Calculated with r2SCAN in VASP, the band gaps of 9 crystals of space group Cm that contain oxygen are listed here. All calculations use structures relaxed with PBE. The mean atomic masses are fixed by the formulas and were not calculated.

| crystal | mean atomic mass (u) | band gap (eV) |
|---|---|---|
| MgCuO2 | 30 | 0.00 |
| ZnCdO2 | 52 | 0.44 |
| TiVO4 | 27 | 0.45 |
| Zn2SiSnO6 | 37 | 2.42 |
| La4S5O | 73 | 2.51 |
| LaAlO3 | 43 | 3.42 |
| YAlO3 | 33 | 4.00 |
| ZrHf2SiO8 | 50 | 4.08 |
| ScAlO3 | 24 | 4.51 |

Across these crystals, mean atomic mass and band gap appear unrelated. The band gap averages 3.98 eV among the 3 crystals that contain aluminium and 1.65 eV among the rest. Of all entries, ScAlO3 has the largest band gap (4.51 eV) and MgCuO2 the smallest (0.00 eV). The band gap falls at every step of ScAlO3 4.51 eV, YAlO3 4.00 eV, LaAlO3 3.42 eV, where a single element is replaced by the next one down its group.